## Calculated densities of states near the Fermi level for crystals of space group P-3m1

Here are 8 crystals of space group P-3m1 together with their densities of states near the Fermi level. These values are calculated, not measured: the method is r2SCAN+SOC, and the program is the unnamed code. The structures used here were relaxed beforehand with r2SCAN. The mean atomic mass needs no calculation of the electronic structure. The formula is enough to give it.

<table>
<tr><th>crystal</th><th>mean atomic mass (u)</th><th>DOS within 0.2 eV of the Fermi level (states/eV per atom)</th></tr>
<tr><td>HfMo3N4</td><td>65</td><td>0.36</td></tr>
<tr><td>InBP2</td><td>47</td><td>0.34</td></tr>
<tr><td>SrAl2GaSi</td><td>48</td><td>0.29</td></tr>
<tr><td>LaAlSi2</td><td>56</td><td>0.29</td></tr>
<tr><td>GaBP2</td><td>36</td><td>0.28</td></tr>
<tr><td>ZrTa2C3</td><td>82</td><td>0.27</td></tr>
<tr><td>ScBP2</td><td>29</td><td>0.24</td></tr>
<tr><td>CaZn2Sb2</td><td>83</td><td>0.02</td></tr>
</table>

Of all the crystals listed, HfMo3N4 has the highest density of states near the Fermi level, 0.36 states/eV per atom, while CaZn2Sb2 has the lowest, 0.02 states/eV per atom. Plotting density of states near the Fermi level against mean atomic mass for this table would show a scatter without a clear trend. ZrTa2C3 and CaZn2Sb2 are close in mean atomic mass (82 u and 83 u) and still differ clearly in density of states near the Fermi level (0.27 states/eV per atom and 0.02 states/eV per atom).